## Table of band gaps: crystals of space group Cm that contain oxygen

Calculated values of band gaps follow for 14 crystals of space group Cm that contain oxygen. Method: PBEsol0. Program: the unnamed code. Before these calculations, each structure was relaxed using PBE. Unlike the other columns, mean atomic mass follows from the formula alone.

```
crystal	mean atomic mass (u)	band gap (eV)
La2TaPO8	51	4.73
HfGe2SnO8	48	4.49
ZrHfGe2O8	45	5.78
La2SiGeO7	45	6.56
Y2TaPO8	43	5.01
HfTiGe2O8	42	5.21
In2SiGeO7	40	4.62
Ga2SiGeO7	32	4.97
Na4SiGeS5O	31	3.95
Na4SiGeS4O2	29	4.33
Sc2SiGeO7	28	7.10
Na4SiGeSO5	25	4.88
Al2SiGeO7	24	5.99
Na4SiGeO6	24	5.59
```

- The band gap ranges from 3.95 eV for Na4SiGeS5O to 7.10 eV for Sc2SiGeO7.
- In this set, the band gap does not follow the mean atomic mass in any clear way.
- Mean band gap: 4.39 eV for the 3 crystals that contain sulfur, 5.46 eV for the rest.
- The band gap decreases step by step in Al2SiGeO7 5.99 eV, Ga2SiGeO7 4.97 eV, In2SiGeO7 4.62 eV, a series in which one element descends one group.